Listed below are 9 crystals of two elements together with their mean nearest-neighbour distance and density of states near the Fermi level. These quantities were computed with LDA, and the calculations were run in VASP.

| crystal | structure | mean nearest-neighbour distance (Å) | DOS within 0.2 eV of the Fermi level (states/eV per atom) |
|---|---|---|---|
| LiHg3 | P6_3/mmc | 2.916 | 0.3 |
| Mg3Ir | P6_3/mmc | 2.754 | 0.4 |
| GaS | rock salt | 2.568 | 0.4 |
| TaAl2 | Cmmm | 2.698 | 0.4 |
| NiCu3 | R-3m | 2.457 | 0.5 |
| Mo3Ge | Pm-3n | 2.514 | 0.5 |
| FePd | P4/mmm | 2.618 | 0.6 |
| ThS | rock salt | 2.819 | 0.6 |
| Nb3Si | Cu3Au type | 2.844 | 1.0 |

The values of the mean nearest-neighbour distance span the interval between 2.457 Å, found for NiCu3, and 2.916 Å, found for LiHg3. Within this table, the mean nearest-neighbour distance and the density of states near the Fermi level show no clear relation to each other.